For 11 crystals that contain zinc, the formation energy, mean nearest-neighbour distance and band gap given here come from PBE calculations run in VASP. The band gaps here come from PBE, which usually gives smaller values than measurement. Some of these crystals exist only on paper. Calculations of this kind leave open whether they can be made.

| crystal | structure | formation energy (eV/atom) | mean nearest-neighbour distance (Å) | band gap (eV) |
|---|---|---|---|---|
| NaZn2CuH6 | Fm-3m | 0.33 | 1.95 | 0.000 |
| Zn2NiAu | P4/mmm | -0.20 | 2.71 | 0.000 |
| Cs2ZnMoF6 | Fm-3m | -2.30 | 2.38 | 0.000 |
| ZnFeCoSi | F-43m | 0.03 | 2.50 | 0.000 |
| ZnPb2S3 | I4/mmm | -0.47 | 2.50 | 0.357 |
| MgZn2Te2Se | P3m1 | -0.65 | 2.63 | 0.547 |
| Zn2Cd2TeSe2S | Pmm2 | -0.59 | 2.53 | 0.555 |
| Zn3AlGaO6 | R3m | -1.86 | 1.96 | 1.198 |
| Cs3K9Zn2Se8 | Cm | -1.06 | 3.00 | 1.668 |
| Zn4SeS3 | P-43m | -0.77 | 2.38 | 1.729 |
| HfTa2ZnO8 | P2 | -2.80 | 1.96 | 3.667 |

- As a rule, though not strictly, the formation energy falls as the band gap rises in this table.
- Compare Zn2Cd2TeSe2S with Cs2ZnMoF6: the band gap is 0.555 eV against 0.000 eV, while the formation energy is -0.59 eV/atom against -2.30 eV/atom, so the formation energy of Zn2Cd2TeSe2S is higher despite its larger band gap.
- Among these crystals, the highest formation energy belongs to NaZn2CuH6 and the lowest formation energy to HfTa2ZnO8.